**Formation energy and band gap for crystals of space group Cmc2_1**

This data set lists the formation energy and band gap of 10 crystals of space group Cmc2_1. All values were calculated with PBEsol in VASP.

```
crystal      formation energy (eV/atom)  band gap (eV)
ScAl2N3                         -1.5823           2.82
Sc2HfO5                         -3.6563           4.61
CrMo2N3                         -0.6306           0.00
Li2La2Si2Sn                     -0.6142           0.00
Li2La2Si2Pb                     -0.5315           0.00
ScZr2HfN                        -0.8208           0.00
Li2FeS3                         -0.7121           0.00
WAs2                            -0.0532           0.00
RuMo2N3                         -0.3027           0.00
NiAs                            -0.3355           0.00
```

Of the crystals listed, Sc2HfO5 has the lowest formation energy (-3.6563 eV/atom) and WAs2 the highest (-0.0532 eV/atom). In most cases, the entries with a higher formation energy are those with a smaller band gap. The mean formation energy is -2.0198 eV/atom for the 3 crystals that contain scandium and -0.4543 eV/atom for those that do not.